Density, bulk modulus and transverse speed of sound for crystals of space group P4/mmm

The table below lists the density, bulk modulus and transverse speed of sound of 17 crystals of space group P4/mmm, calculated with PBEsol in SIESTA. Mean atomic masses were obtained from the formulas, not from the calculations.

```
crystal	mean atomic mass (u)	density (g/cm³)	bulk modulus (GPa)	transverse speed of sound (km/s)
VMoC2	42.7	7.4	345.3	5.315
CrWO6	41.5	5.4	236.2	4.703
ScInN2	46.9	6.5	188.2	4.314
HfTiN2	63.6	10.0	290.3	4.271
Al2CuRu	54.6	6.9	168.3	3.638
MgCdO2	42.2	6.0	142.1	3.456
Mg2TeS	52.1	3.9	60.1	3.259
KRu2BiO6	54.6	7.6	197.5	3.255
KNaH2	16.0	1.5	17.3	3.066
SnPbSO2	78.0	7.5	101.3	2.768
MgSnSe2	75.2	5.2	58.8	2.532
LiAgO	43.6	6.1	86.4	2.487
BaSrPCl	72.8	4.0	41.5	2.397
Na2BrCl	40.3	2.8	24.5	2.230
BaSrSbCl	95.5	4.5	32.6	2.009
Pb2TeS	143.5	7.8	49.5	1.899
AuPt	196.0	20.3	224.7	1.413
```

At 345.3 GPa, the bulk modulus of VMoC2 is the highest in the table, while KNaH2 has the lowest, 17.3 GPa. In general, a higher density goes with a higher bulk modulus in this table, though not in every case. One case against the tendency: Pb2TeS, with a higher density than CrWO6 (7.8 g/cm³ against 5.4 g/cm³), has a bulk modulus of 49.5 GPa, which is lower than the 236.2 GPa of CrWO6. Not all of these crystals need to be makeable, and calculations of this kind do not settle the question. Some exist only on paper.